### Calculated volume per atom and density for crystals that contain fluorine

Below you'll find 11 crystals that contain fluorine with their volume per atom and density. These are calculated values. The method was PBE, run in VASP. The mean atomic mass column comes straight from the formula, not from any calculation.

```
crystal            volume per atom (Å³)  density (g/cm³)  mean atomic mass (u)
Hf3F (Fm-3m)                      19.82             11.6                   139
Y3F2 (R-3m)                       20.69              4.9                    61
Y3Zr2F (I4/mmm)                   31.12              4.2                    78
Y2SiClF (P3m1)                    27.13              3.2                    52
SnF2 (P2_12_12_1)                 19.16              4.5                    52
Ca2BF (P-3m1)                     18.96              2.4                    27
ZnF2 (rutile)                     12.24              4.7                    34
Si2F (R-3m)                       12.82              3.2                    25
Na6H5F (P4/mmm)                   13.87              1.6                    13
Zn2F (P6/mmm)                     15.70              5.3                    50
NaMgSO4F (C2/c)                   12.02              2.8                    20
```

Crystals with a higher density mostly have a higher mean atomic mass as well. It is a tendency, not a strict rule. Zn2F and Y3Zr2F go against this. Zn2F has the higher density, 5.3 g/cm³ against 4.2 g/cm³. Yet its mean atomic mass is lower, 50 u against 78 u. Why is Y3Zr2F less dense than Zn2F, although its atoms are heavier? The volume per atom explains it fully. For Y3Zr2F it is 31.12 Å³, and for Zn2F it is 15.70 Å³. Density is mean atomic mass over volume per atom, so the larger volume more than offsets the larger mass. A further case is ZnF2 next to Y2SiClF. The density is 4.7 g/cm³ for ZnF2 and 3.2 g/cm³ for Y2SiClF, which makes it higher for ZnF2. The mean atomic mass of ZnF2, at 34 u, is still lower than that of Y2SiClF, at 52 u. The lower density of Y2SiClF comes from how much room its atoms take. Its volume per atom is 27.13 Å³, compared with 12.24 Å³ for ZnF2. This holds even though its atoms are heavier. Density is mean atomic mass divided by volume per atom, and here the volume ratio is larger than the mass ratio. The highest density belongs to Hf3F, with 11.6 g/cm³. The lowest belongs to Na6H5F, with 1.6 g/cm³.